# Computed ionisation energy and minimum direct gap of selected films that contain aluminium

The following entries cover 13 films that contain aluminium. Their ionisation energy and minimum direct gap are calculated values, obtained with HSE06 in VASP. All structures used here had first been relaxed with PBE.

```
crystal	crystal structure	film	ionisation energy (eV)	minimum direct gap (eV)
AlPO4(001)	P2_1	4.5 Å	9.597	7.311
AlHO2(110)	Pnma	6.9 Å	7.157	5.091
Al4InAs2P3(010)	Cm	4.0 Å	6.195	2.912
Al4C3(10-11)	R-3m	14.4 Å	4.835	2.478
AlP(110)	zinc blende	11.7 Å	6.222	2.467
AlAs(11-20)	wurtzite	8.1 Å	5.968	2.416
Al2PN(11-20)	R3m	7.0 Å	5.794	2.197
AlGaPN(11-20)	P3m1	7.1 Å	5.885	1.945
Al4SbAsP2(11-20)	R3m	8.1 Å	5.578	1.899
AlInBiSb(11-20)	R3m	4.6 Å	5.100	1.797
Al4GaSb5(11-20)	R3m	8.8 Å	5.211	1.786
Al2TeC(11-20)	–	7 Å, Te at the surface	5.144	1.577
AlBAs2(11-20)	–	9 Å, As at the surface	5.355	1.519
```

On the whole, the minimum direct gap is larger where the ionisation energy is higher. The tendency does not hold for Al4SbAsP2(11-20) and Al4C3(10-11). With an ionisation energy of 5.578 eV, Al4SbAsP2(11-20) exceeds Al4C3(10-11) (4.835 eV), while its minimum direct gap of 1.899 eV is smaller than the 2.478 eV of Al4C3(10-11). A further exception is found in AlBAs2(11-20) and AlInBiSb(11-20). Although the ionisation energy of AlBAs2(11-20) is higher, at 5.355 eV compared with 5.100 eV, its minimum direct gap (1.519 eV) is smaller than that of AlInBiSb(11-20) (1.797 eV). The minimum direct gap ranges from 1.519 eV for AlBAs2(11-20) to 7.311 eV for AlPO4(001).